### Results for point defects in crystals that contain sulfur: defect formation energy, outward shift of the neighbours and maximum shift of a host atom

We calculate the defect formation energy, outward shift of the neighbours and maximum shift of a host atom of 9 point defects in crystals that contain sulfur with PET-OMAD-S in UPET 0.3.1, and the table below gives the results.

```
crystal    crystal structure                                                             defect  defect formation energy (eV)  mean outward shift of neighbours (Å)  max. shift of a host atom (Å)
Zn5Se2S3                 R3m                          S vacancy (site 3 of 3), cell of 29 atoms                          3.66                                  -0.2                          0.698
Zn6Se5S                 P3m1                         Se vacancy (site 2 of 5), cell of 35 atoms                          3.53                                  -0.4                          0.706
MgCdSeS                  R3m                                        S vacancy, cell of 27 atoms                          3.05                                  -0.3                          0.492
PdSeS                 P2_1/c                                        S vacancy, cell of 23 atoms                          2.41                                   0.0                          0.494
GeS                      R3m                                        S vacancy, cell of 31 atoms                          1.79                                  -0.2                          0.491
ScBiTeSeS                  –  Te-on-S antisite (next to 2 Bi and 4 Sc), sheet, cell of 20 atoms                          1.13                                   0.1                          0.242
As4Se3S3                   –            As-on-S antisite (site 2 of 3), sheet, cell of 30 atoms                          0.67                                  -0.1                          0.165
Re3As2S3               P-62m                                 S-on-Re antisite, cell of 24 atoms                          0.45                                   0.1                          0.147
ZnCuS2                 P-4m2                                Zn-on-Cu antisite, cell of 32 atoms                         -1.21                                   0.1                          0.067
```

- The Zn-on-Cu antisite in ZnCuS2 gives the smallest maximum shift of a host atom we find in this table, 0.067 Å, while the Se vacancy in Zn6Se5S gives the largest maximum shift of a host atom, 0.706 Å.
- The maximum shift of a host atom tends to rise with the defect formation energy: where the defect formation energy is higher, the maximum shift of a host atom is mostly larger too.
- The S vacancy in Zn5Se2S3 and the Se vacancy in Zn6Se5S go against this tendency. The defect formation energy of the S vacancy in Zn5Se2S3 is higher (3.66 eV against 3.53 eV), yet its maximum shift of a host atom is smaller (0.698 Å against 0.706 Å).
- The 6 crystals that contain selenium have a mean maximum shift of a host atom of 0.466 Å, the others one of 0.235 Å.

Defect energies refer to neutral defects, with atoms exchanged with the pure elements.